# Crystals that contain titanium compared by density and effective hole mass

Calculations with r2SCAN, run in VASP, provide the density and effective hole mass of the 12 crystals that contain titanium in the table below.

```
crystal            density (g/cm³)  hole mass (mₑ)
TiSiO4 (C2)                  2.211           2.148
TiO2 (C2/m)                  3.699           3.765
KZrTiBiO6 (Cm)               4.729           1.013
TiSi2SnO8 (Pmmm)             5.028           1.787
YTi2CuO6 (Pmn2_1)            5.190           4.285
ZrTiSn2O6 (R3m)              5.766           0.755
HfTi3O8 (P2)                 5.810           1.500
ZrHfTi2O8 (I-4)              6.409           1.755
La2TiPbO6 (R-3)              6.974           0.836
ZrHfTiO6 (P3m1)              7.407           0.712
Lu4Ti3O12 (R-3)              8.128           0.966
HfTiPb2O6 (P4mm)             9.094           0.551
```

The lowest density belongs to TiSiO4 (2.211 g/cm³), the highest density to HfTiPb2O6 (9.094 g/cm³). Crystals with a higher density mostly have a smaller effective hole mass.

YTi2CuO6 runs against this tendency: its density is higher than that of TiSiO4 (5.190 g/cm³ against 2.211 g/cm³), yet its effective hole mass is larger (4.285 mₑ against 2.148 mₑ). If we average over the 4 crystals that contain hafnium, we obtain a density of 7.180 g/cm³. The remaining crystals give 5.216 g/cm³.